Results for crystals of space group P-3m1 that contain oxygen: degree of spin polarisation near the Fermi level, mean nearest-neighbour distance, net spin moment per atom and band gap

VASP was used to calculate degree of spin polarisation near the Fermi level, mean nearest-neighbour distance, net spin moment per atom and band gap at the PBEsol level for 6 crystals of space group P-3m1 that contain oxygen, and the table reports the values obtained.

```
crystal    degree of spin polarisation (%)  mean nearest-neighbour distance (Å)  net moment per atom (μB)  band gap (eV)
Eu2O3                                  100                               2.3127                     2.400           0.00
Mn2NiO3                                 31                               2.1178                     1.732           0.00
Pr2TeO2                                100                               2.5069                     0.800           0.00
Na2CoNiO4                               78                               2.0414                     0.127           0.00
YScTi2O6                                55                               2.0214                     0.111           0.00
TiNb2O6                                  4                               2.0738                     0.032           0.00
```

- The largest value of mean nearest-neighbour distance is found for Pr2TeO2, the smallest for YScTi2O6. The two values are 2.5069 Å and 2.0214 Å.
- Crystals with a larger net spin moment per atom mostly have a larger mean nearest-neighbour distance as well.
- The tendency does not hold for Eu2O3 compared with Pr2TeO2. Although the net spin moment per atom of Eu2O3 is larger (2.400 μB against 0.800 μB), its mean nearest-neighbour distance, 2.3127 Å, is smaller than the 2.5069 Å of Pr2TeO2.